For 8 point defects in crystals that contain indium, the maximum shift of a host atom and outward shift of the neighbours given below were obtained from SevenNet-0 calculations carried out in SevenNet.

```
crystal	crystal structure	defect	max. shift of a host atom (Å)	mean outward shift of neighbours (Å)
In2SbP	R3m	P vacancy, cell of 27 atoms	1.69	-0.4
GaIn3As4	Cm	As-on-In antisite (site 1 of 3), cell of 32 atoms	0.12	-0.1
In2CdSe4	I-4	In-on-Cd antisite, cell of 35 atoms	0.06	0.0
GaIn3Sb3As	Pmm2	In-on-Sb antisite (site 2 of 3), cell of 32 atoms	0.05	0.0
Mn2In2O7	Fd-3m	O vacancy (2-fold site), cell of 43 atoms	0.23	0.0
GaIn2As2P	Imm2	As-on-P antisite, cell of 30 atoms	0.08	0.1
AlInCu2O4	R-3m	In vacancy, cell of 31 atoms	0.23	0.1
In2CdO4	Imma	In vacancy (6-fold site), cell of 27 atoms	0.33	0.3
```

The maximum shift of a host atom shows no systematic dependence on the outward shift of the neighbours for these crystals.